A comparison of change in volume per atom and distance to the site's neighbours across fluorine-doped crystals

The table below lists the change in volume per atom and distance to the site's neighbours of 11 fluorine-doped crystals, all calculated with PBEsol in VASP.

```
crystal,crystal structure,defect,change in volume (%),mean distance to neighbours (Å)
ZrO2,P4_2/mnm,"F-doped, cell of 24 atoms",1.118,2.2784
Si,diamond,"F-doped, cell of 32 atoms",-1.498,2.4929
LaNbO4,C2/c,"F-doped, cell of 24 atoms",-0.055,2.1438
Mg3ZnO4,Pmm2,"F-doped, cell of 32 atoms",2.213,2.1978
ZrHfN2,P4/mmm,"F-doped, +1% biaxial strain in the (001) plane, cell of 32 atoms",0.731,2.4607
PtRuO4,Cmmm,"F-doped, cell of 24 atoms",1.238,2.0859
SnO2,rutile,"F-doped, +2% biaxial strain in the (001) plane, cell of 24 atoms",1.712,2.2367
Zr3HfCN3,P3m1,"F-doped, cell of 32 atoms",0.173,2.3952
RuO2,P4_2/mnm,"F-doped, cell of 24 atoms",0.952,2.0802
ScTaO4,Cmmm,"F-doped, −3% biaxial strain in the (100) plane, cell of 24 atoms",-0.152,2.1469
HfTi3O8,Pm,"F-doped, cell of 24 atoms",1.517,2.2055
```

- For these crystals, the distance to the site's neighbours and the change in volume per atom seem to vary independently of each other.
- Looking at the distance to the site's neighbours, the two ends of the range are F-doped Si at 2.4929 Å and F-doped RuO2 at 2.0802 Å.
- Taking the 8 crystals that contain oxygen on their own gives a mean distance to the site's neighbours of 2.1719 Å, while the rest of the table averages 2.4496 Å.